Here we look at 12 point defects in crystals that contain barium. For each of them the table gives the defect formation energy and maximum shift of a host atom, calculated with SevenNet-l3i5 in SevenNet.

| crystal | crystal structure | defect | defect formation energy (eV) | max. shift of a host atom (Å) |
|---|---|---|---|---|
| Ba2HfTiO6 | Fm-3m | Ba vacancy, cell of 39 atoms | 7.94 | 0.09 |
| BaZrO3 | cubic perovskite | Ba vacancy, cell of 39 atoms | 7.50 | 0.13 |
| Ba3Zr2O7 | I4/mmm | O vacancy (site 2 of 3), cell of 23 atoms | 6.43 | 0.07 |
| Ba3MgNb2O9 | P-3m1 | O vacancy (next to 2 Nb), cell of 29 atoms | 5.35 | 0.10 |
| Ba2ScTaO6 | P4/mmm | O vacancy (next to 2 Sc), cell of 29 atoms | 5.28 | 0.32 |
| BaSrTi2O6 | R3m | O vacancy (5-fold site), cell of 39 atoms | 5.13 | 0.22 |
| BaSr7Ti8O24 | Pm-3m | O vacancy (site 1 of 2), cell of 39 atoms | 4.95 | 0.25 |
| Ba2SrTi3O9 | P4mm | O vacancy (site 4 of 6), cell of 29 atoms | 4.94 | 0.34 |
| BaSr3F8 | Pm-3m | Ba interstitial, cell of 25 atoms | 4.50 | 0.22 |
| BaHfSO2 | P4mm | Hf interstitial, cell of 31 atoms | 3.47 | 0.42 |
| Ba2HfNbO6 | P4/mmm | Ba vacancy, cell of 29 atoms | 2.64 | 0.11 |
| Ba6NaLiN2 | P-6m2 | N vacancy, cell of 29 atoms | 1.57 | 0.37 |

There is a tendency in the table for the maximum shift of a host atom to be smaller where the defect formation energy is higher. The O vacancy in Ba2ScTaO6 and the Ba vacancy in Ba2HfNbO6 are one example that goes against this tendency. The O vacancy in Ba2ScTaO6 has the higher defect formation energy (5.28 eV against 2.64 eV), but its maximum shift of a host atom is larger: 0.32 Å against 0.11 Å. A similar defect formation energy does not mean a similar maximum shift of a host atom. The O vacancy in Ba3MgNb2O9 (5.35 eV) and the O vacancy in Ba2ScTaO6 (5.28 eV) show this, with maximum shifts of a host atom of 0.10 Å and 0.32 Å. Among the crystals in the table, the Hf interstitial in BaHfSO2 has the largest maximum shift of a host atom (0.42 Å), and the O vacancy in Ba3Zr2O7 has the smallest maximum shift of a host atom (0.07 Å). Here we consider neutral defects only, and the energies assume that atoms are exchanged with the pure elements.